# Computed ionisation energy, band gap and electron affinity for single layers

For 14 single layers, the table gives the ionisation energy, band gap and electron affinity as calculated with MS2 in GPAW. Structural relaxation was carried out beforehand with PBEsol.

```
crystal    ionisation energy (eV)  band gap (eV)  electron affinity (eV)
HfVS4                        6.37            0.0                    6.29
Hf3SnSe7S                    5.92            0.4                    5.48
ZrSeS                        6.10            0.9                    5.20
Hf3SeS5                      6.41            1.3                    5.12
Hf4Se3S5                     6.13            1.0                    5.12
CrSiTe3                      5.11            0.6                    4.49
PbBi2Te4                     5.44            1.1                    4.38
MoS2                         6.10            1.8                    4.30
SnBr2                        6.47            2.4                    4.09
MoTe2                        5.01            1.2                    3.79
As                           4.30            0.6                    3.74
GeO                          5.86            2.4                    3.47
MgBr2                        7.67            5.8                    1.86
MgO                          5.03            3.2                    1.82
```

The electron affinity ranges from 1.82 eV for MgO to 6.29 eV for HfVS4. A larger band gap mostly goes with a smaller electron affinity. Compared with As, Hf3SeS5 has the larger band gap (1.3 eV against 0.6 eV), yet its electron affinity is larger, at 5.12 eV against 3.74 eV. Averaged over the 6 crystals that contain sulfur, the electron affinity is 5.25 eV. The remaining crystals average 3.46 eV.